### Memo on density and band gap of crystals that contain sodium

Below are the density and band gap for 11 crystals that contain sodium. All values come from optB88-vdW calculations that I ran in CP2K 2026.2.

| crystal | structure | density (g/cm³) | band gap (eV) |
|---|---|---|---|
| K3NaS2O8 | P-3m1 | 2.72 | 5.54 |
| Na4Cl3F | Pm-3m | 2.21 | 5.07 |
| NaLiBrCl | R3m | 2.80 | 4.49 |
| Na2YAuCl6 | Fm-3m | 3.06 | 1.80 |
| NaBi | P4/mmm | 6.47 | 0.00 |
| NaLaPb2O6 | P4/mmm | 7.26 | 0.00 |
| NaHgF2 | R-3m | 6.49 | 0.00 |
| NaAuTe | P6_3/mmc | 6.98 | 0.00 |
| NaScI2N2 | P4/mbm | 3.28 | 0.00 |
| NaNb4O5F | P4/mmm | 5.70 | 0.00 |
| NaPb | CsCl type | 6.61 | 0.00 |

The density ranges from 2.21 g/cm³ for Na4Cl3F to 7.26 g/cm³ for NaLaPb2O6. Crystals with a larger band gap tend to have a lower density, though not in every case.

An example against the trend: K3NaS2O8 has a larger band gap than Na4Cl3F, 5.54 eV compared with 5.07 eV, and still a higher density, 2.72 g/cm³ compared with 2.21 g/cm³. Averaged over the 3 crystals that contain chlorine, the density is 2.69 g/cm³, against 5.69 g/cm³ for the rest.